**Summary of formation energy, mean nearest-neighbour distance, minimum direct gap and density in crystals that contain carbon**

Here we give calculated formation energy, mean nearest-neighbour distance, minimum direct gap and density for 7 crystals that contain carbon. All values come from revTPSS runs in VASP 6.6.1.

```
crystal            formation energy (eV/atom)  mean nearest-neighbour distance (Å)  minimum direct gap (eV)  density (g/cm³)
SiC7 (P-43m)                             0.40                                1.630                     2.79            3.392
CdCN2 (R-3m)                             0.11                                1.523                     2.44            4.701
Si3SnC4 (P3m1)                           0.03                                1.905                     2.33            4.454
Si2GeC3 (P3m1)                          -0.14                                1.892                     2.91            4.225
TiC (zinc blende)                       -0.22                                2.044                     0.41            3.783
HfC (zinc blende)                       -0.37                                2.171                     0.22           10.040
SiC (R3m)                               -0.37                                1.885                     3.09            3.221
```

Broadly, a larger minimum direct gap goes with a lower density in this set. Compare CdCN2 and TiC: CdCN2 has the larger minimum direct gap, 2.44 eV against 0.41 eV, yet its density of 4.701 g/cm³ is higher than the 3.783 g/cm³ found for TiC. For the 4 crystals that contain silicon, the mean density is 3.823 g/cm³, compared with 6.175 g/cm³ for all other entries.